## Computed formation energies for a set of crystals that contain nickel

We start with 10 crystals that contain nickel. Their formation energies were calculated with PBEsol in Quantum ESPRESSO, and the table shows the results. The mean atomic mass in the table is not a calculated result. It follows directly from the chemical formula.

\begin{tabular}{lrr}
\hline
crystal & formation energy (eV/atom) & mean atomic mass (u) \\
\hline
NiSn4 (Ccce) & -0.16 & 106.71 \\
NaVNiO4 (Cmcm) & -1.82 & 28.09 \\
Co3Ni3Pt (R3m) & 0.05 & 78.28 \\
NiAuS2 (R-3m) & -0.28 & 79.95 \\
La2GaNi8Cu (P-6m2) & -0.32 & 73.39 \\
CoNiCu2 (Imm2) & 0.11 & 61.18 \\
CoNi5Cu2 (Pm) & 0.03 & 59.94 \\
MnCoNi5Ir (Pmmm) & 0.00 & 74.94 \\
Ni2NCl (P-4m2) & 0.04 & 41.71 \\
Fe2CoNi (Imm2) & 0.05 & 57.33 \\
\hline
\end{tabular}

The mean atomic mass and the formation energy seem to vary independently in this set of crystals, with no clear pattern linking them. CoNiCu2 stands out with the highest formation energy in the table (0.11 eV/atom), while the lowest formation energy belongs to NaVNiO4 (-1.82 eV/atom). The 5 crystals that contain cobalt have a mean formation energy of 0.05 eV/atom, while the rest average -0.51 eV/atom.